Band gap and lattice parameter a of crystals of space group R-3 that contain copper

Below you'll find band gap and lattice parameter a for 14 crystals of space group R-3 that contain copper. These are calculated values. I used VASP with PBEsol.

| crystal | band gap (eV) | a (Å) |
|---|---|---|
| LaCu3S3 | 1.15 | 6.6720 |
| LaCuC2O6 | 1.15 | 4.9616 |
| CuSbC2O6 | 1.03 | 4.8839 |
| CuAsC2O6 | 0.90 | 4.7577 |
| Cu2WSnO6 | 0.61 | 5.2109 |
| TaNbCu2O6 | 0.51 | 5.1580 |
| ZrCu2WO6 | 0.48 | 5.1951 |
| InCuC2O6 | 0.29 | 4.7907 |
| TiCu2WO6 | 0.15 | 5.0834 |
| TaAl10Cu | 0.00 | 4.9807 |
| Al10CuMo | 0.00 | 4.9203 |
| CuSnF6 | 0.00 | 5.1830 |
| CuSnO3 | 0.00 | 5.3005 |
| Ba2CuB6O12 | 0.00 | 7.0572 |

I see no clear link between band gap and lattice parameter a in this table. Ba2CuB6O12 has the largest lattice parameter a, at 7.0572 Å. CuAsC2O6 has the smallest, at 4.7577 Å. Keep in mind that PBEsol tends to give smaller band gaps than measurements do.